The table lists the density, volume per atom and formation energy of 8 crystals of space group P4/mmm that contain oxygen, calculated with SevenNet-0 in SevenNet. The column of mean atomic mass follows from the chemical formula and was not calculated.

| crystal | density (g/cm³) | volume per atom (Å³) | formation energy (eV/atom) | mean atomic mass (u) |
|---|---|---|---|---|
| RuSnPb2O6 | 9.008 | 13.46 | −1.1551 | 73.0 |
| YTaPb2O6 | 8.564 | 15.13 | −2.2196 | 78.0 |
| Ba2TaAsO6 | 7.186 | 14.48 | −2.4803 | 62.7 |
| TaBrO2 | 6.178 | 19.68 | −2.2305 | 73.2 |
| ZrHfGe2O6 | 6.096 | 13.92 | −2.0697 | 51.1 |
| La2ScTiO6 | 6.009 | 12.89 | −3.2991 | 46.7 |
| BaTi2SnO6 | 5.837 | 12.74 | −2.6791 | 44.8 |
| LaYTi2O6 | 5.768 | 12.08 | −3.1092 | 42.0 |

The volume per atom ranges from 12.08 Å³ for LaYTi2O6 to 19.68 Å³ for TaBrO2. Crystals with a higher mean atomic mass tend to have a larger volume per atom as well, though not without exception. Compare RuSnPb2O6 and Ba2TaAsO6: the first has the higher mean atomic mass, 73.0 u against 62.7 u, but its volume per atom is smaller, 13.46 Å³ against 14.48 Å³. A nearly equal mean atomic mass, 73.0 u for RuSnPb2O6 and 73.2 u for TaBrO2, does not mean a similar volume per atom. The values are 13.46 Å³ and 19.68 Å³. Whether every one of these crystals can actually be made is not settled by such calculations. Some are known only on paper.